## Calculated maximum shift of a host atom and defect formation energy of point defects in crystals that contain niobium

The following table gives calculated values of maximum shift of a host atom and defect formation energy for 12 point defects in crystals that contain niobium. The calculations were carried out in VASP at the PBE+D3(BJ) level.

| crystal | crystal structure | defect | max. shift of a host atom (Å) | defect formation energy (eV) |
|---|---|---|---|---|
| NbS2Cl2 | C2/m | Li interstitial, cell of 31 atoms | 0.07 | -1.04 |
| Nb2TeS3 | P3m1 | Nb vacancy (6-fold site), cell of 23 atoms | 0.14 | 5.90 |
| NbS2 | P6_3/mmc | N interstitial, cell of 25 atoms | 0.74 | 1.30 |
| Nb3Cl8 | P-3m1 | Cl vacancy (site 4 of 4), cell of 43 atoms | 0.12 | 4.17 |
| NbW2MoSe8 | Pmm2 | Nb interstitial, cell of 25 atoms | 0.22 | 2.86 |
| Nb4TeSe7 | P3m1 | Te-on-Se antisite (site 2 of 7), cell of 36 atoms | 0.08 | 0.63 |
| NbW3S8 | Pmm2 | Nb-on-W antisite (site 3 of 3), cell of 24 atoms | 0.03 | -0.63 |
| Nb2W2Se3S5 | P3m1 | Se vacancy (site 1 of 3), cell of 35 atoms | 0.40 | 2.42 |
| ScNbSe2S2 | P3m1 | Sc vacancy, cell of 23 atoms | 0.56 | 5.46 |
| TaNbW2Se8 | Pmm2 | Nb-on-W antisite (site 1 of 2), cell of 24 atoms | 0.03 | -0.91 |
| Hf3NbS8 | P2/m | Nb-on-Hf antisite (site 1 of 3), cell of 24 atoms | 0.04 | 1.97 |
| NbWTeS3 | P3m1 | W-on-Nb antisite, cell of 24 atoms | 0.09 | 0.84 |

At the upper end of the defect formation energy values stands the Nb vacancy in Nb2TeS3 with 5.90 eV, and at the lower end stands the Li interstitial in NbS2Cl2 with -1.04 eV. The maximum shift of a host atom and the defect formation energy broadly rise together: crystals whose maximum shift of a host atom is larger usually also have a higher defect formation energy. An exception to the trend appears when the N interstitial in NbS2 is compared with the Nb vacancy in Nb2TeS3. The maximum shift of a host atom of the N interstitial in NbS2, 0.74 Å, is larger than that of the Nb vacancy in Nb2TeS3, 0.14 Å, and still its defect formation energy is lower, 1.30 eV against 5.90 eV. All defects considered are neutral, with energies given for atoms exchanged with the pure elements.